### Calculated density, volume per atom and lattice parameter c of crystals of the WC type

The density, volume per atom and lattice parameter c given here for 14 crystals of the WC type are results of HSE06 calculations run in the unnamed plane-wave code.

\begin{tabular}{lrrr}
\hline
crystal & density (g/cm³) & volume per atom (Å³) & c (Å) \\
\hline
WN & 16.373 & 10.0 & 2.87 \\
TaN & 15.169 & 10.7 & 2.88 \\
HfSe & 11.131 & 19.2 & 3.61 \\
AgPd & 10.988 & 16.2 & 4.64 \\
HfTe & 10.950 & 23.2 & 3.85 \\
CuAg & 9.419 & 15.1 & 4.50 \\
LuTe & 9.028 & 27.8 & 3.97 \\
NbN & 8.328 & 10.7 & 2.86 \\
NbAs & 8.080 & 17.2 & 3.45 \\
NbC & 7.641 & 11.4 & 2.84 \\
MoP & 7.486 & 14.1 & 3.17 \\
NbS & 6.801 & 15.3 & 3.28 \\
AlAg & 6.704 & 16.7 & 4.40 \\
YTe & 6.142 & 29.3 & 4.02 \\
\hline
\end{tabular}

As a tendency, the volume per atom increases with the lattice parameter c. An exception appears when CuAg is compared with HfSe. With a lattice parameter c of 4.50 Å against 3.61 Å, CuAg has the larger lattice parameter c, while its volume per atom (15.1 Å³) is smaller than that of HfSe (19.2 Å³). The values of volume per atom span from 29.3 Å³ for YTe down to 10.0 Å³ for WN.